## Crystals that contain gold, calculated density and volume per atom

Set: 13 crystals that contain gold. Quantities: density and volume per atom. Source: revPBE+D3(BJ) calculations in CP2K 2026.2. The mean atomic mass was not computed in these runs. It is set by the composition.

```
crystal   structure  density (g/cm³)  mean atomic mass (u)  volume per atom (Å³)
Ag3Au    Cu3Au type             13.1                130.15                16.450
AuBiSe2        R-3m             10.1                140.97                23.202
CsAuI3       I4/mmm              5.7                142.12                41.620
CuAuSn2       P-3m1             10.2                124.48                20.339
AuHg3    Cu3Au type             16.0                199.69                20.773
AuSbS2         P4mm              7.6                 95.71                20.951
AuIO4         I-42m              6.4                 64.64                16.811
CsAuBr3      I4/mmm              5.4                113.92                34.776
AuSn4          Ccce              8.9                134.36                24.930
AuBiCl4        Cmmm              5.3                 91.29                28.353
CuAuSb2       P-3m1             10.1                126.01                20.749
AuBiSe2        P3m1              8.5                140.97                27.477
AuBiS2         P3m1              7.7                117.52                25.264
```

Of all entries, AuHg3 shows the highest density, 16.0 g/cm³. At the other end is AuBiCl4, with 5.3 g/cm³. In most cases, where the volume per atom is larger, the density is lower.

Compare AuBiSe2 (R-3m) and AuIO4. AuBiSe2 (R-3m) has the larger volume per atom, 23.202 Å³ against 16.811 Å³. Its density, 10.1 g/cm³, is still higher than the 6.4 g/cm³ of AuIO4. AuBiSe2 (R-3m) is denser than AuIO4, although its volume per atom is larger. The reason is mass. The mean atomic mass of AuBiSe2 (R-3m) is 140.97 u. For AuIO4 it is 64.64 u. Density is mass over volume per atom.